Calculations with LAK in VASP 6.6.1 were carried out for 9 crystals of space group Cmmm that contain oxygen. The table gives the resulting lattice parameter a, band gap and density. The mean atomic mass listed in the table is not a calculated result. It follows directly from the chemical formula.

```
crystal      a (Å)  mean atomic mass (u)  band gap (eV)  density (g/cm³)
ZrTiO4      6.6931                  33.8           2.57            4.728
TiGeO4      6.4315                  30.7           1.80            5.023
SiGeO4      6.0648                  27.5           4.24            5.289
SnSiO4      6.2589                  35.1           3.18            5.837
Ba3Ti2SnO9  5.7646                  51.4           2.69            6.285
TaNb2VO8    6.7555                  45.5           0.00            6.316
TaAlO4      6.4096                  45.3           2.49            7.189
IrRu3O8     6.4141                  52.0           0.00            7.925
IrRuO4      6.4133                  59.5           0.00            9.048
```

There is a general tendency for the band gap to be smaller in crystals whose lattice parameter a is larger. Comparing ZrTiO4 with IrRuO4 gives a counterexample. The lattice parameter a is larger for ZrTiO4 (6.6931 Å against 6.4133 Å), while the band gap is larger (2.57 eV against 0.00 eV). The largest lattice parameter a in the table belongs to TaNb2VO8, at 6.7555 Å. The smallest belongs to Ba3Ti2SnO9, at 5.7646 Å. For TaAlO4 and IrRuO4 the lattice parameter a is 6.4096 Å and 6.4133 Å, nearly equal, whereas the band gap is clearly different, 2.49 eV and 0.00 eV.